### Lattice parameter c and mean nearest-neighbour distance of crystals of the NiAs type

The table below lists the lattice parameter c and mean nearest-neighbour distance of 20 crystals of the NiAs type, all calculated with AM05 in SIESTA.

| crystal | c (Å) | mean nearest-neighbour distance (Å) |
|---|---|---|
| CdSe | 6.60 | 2.842 |
| PbS | 7.32 | 2.993 |
| SiGe | 5.78 | 2.611 |
| MnTe | 6.23 | 2.798 |
| AlN | 4.87 | 2.044 |
| CoBi | 5.23 | 2.641 |
| InN | 5.68 | 2.363 |
| NiP | 4.82 | 2.305 |
| InSn | 6.44 | 3.075 |
| PbSe | 7.54 | 3.098 |
| MgTe | 6.86 | 2.979 |
| NiSb | 5.07 | 2.568 |
| NbTe | 5.29 | 2.777 |
| AuSn | 5.56 | 2.825 |
| PtSb | 5.45 | 2.754 |
| AlSb | 6.31 | 2.855 |
| CoP | 4.81 | 2.269 |
| CoAs | 4.97 | 2.384 |
| NiBi | 5.14 | 2.643 |
| NbN | 5.82 | 2.221 |

As a rule, though not without exceptions, the crystals whose lattice parameter c is larger are also those whose mean nearest-neighbour distance is larger. Not every pair follows the trend. Compare NbN and NiBi: the lattice parameter c is 5.82 Å for NbN and 5.14 Å for NiBi, while the mean nearest-neighbour distance is 2.221 Å and 2.643 Å, so here the mean nearest-neighbour distance is smaller for the crystal whose lattice parameter c is larger. Likewise, the mean nearest-neighbour distance of SiGe, 2.611 Å, is smaller than that of NbTe, 2.777 Å, even though the lattice parameter c of SiGe is larger (5.78 Å versus 5.29 Å). As for the mean nearest-neighbour distance, the two ends of the range are marked by PbSe with 3.098 Å and by AlN with 2.044 Å.